The data cover 6 crystals that contain tin. Their effective hole mass and minimum direct gap were computed in GPAW 26.7.0 at the PW91 level. The structures used here come from an earlier relaxation with rev-vdW-DF2. No calculation was needed for the mean atomic mass. The formula determines it.

```
crystal     structure  hole mass (mₑ)  minimum direct gap (eV)  mean atomic mass (u)
GeSnBi4Te8       C2/m            0.08                    0.465                146.29
Sn4TeSe2S          Pm            0.44                    0.771                 99.06
Ge3SnTeSe3         Pm            0.35                    0.570                 87.64
Sn3Se5S          P3m1            0.71                    0.782                 87.01
Ge2Sn2Se3S         Pm            0.42                    1.008                 81.46
GeSnSeS        Pmc2_1            0.32                    0.793                 75.59
```

As a rule, a higher mean atomic mass comes with a smaller minimum direct gap. The trend is clear but not strict. Against the trend, the minimum direct gap of Sn4TeSe2S is larger than that of Ge3SnTeSe3, at 0.771 eV against 0.570 eV. This holds although the mean atomic mass of Sn4TeSe2S is higher, at 99.06 u against 87.64 u.

The largest minimum direct gap in the table belongs to Ge2Sn2Se3S, at 1.008 eV. The smallest belongs to GeSnBi4Te8, at 0.465 eV. The mean minimum direct gap is 0.602 eV for the 3 crystals that contain tellurium. It is 0.861 eV for the remaining crystals.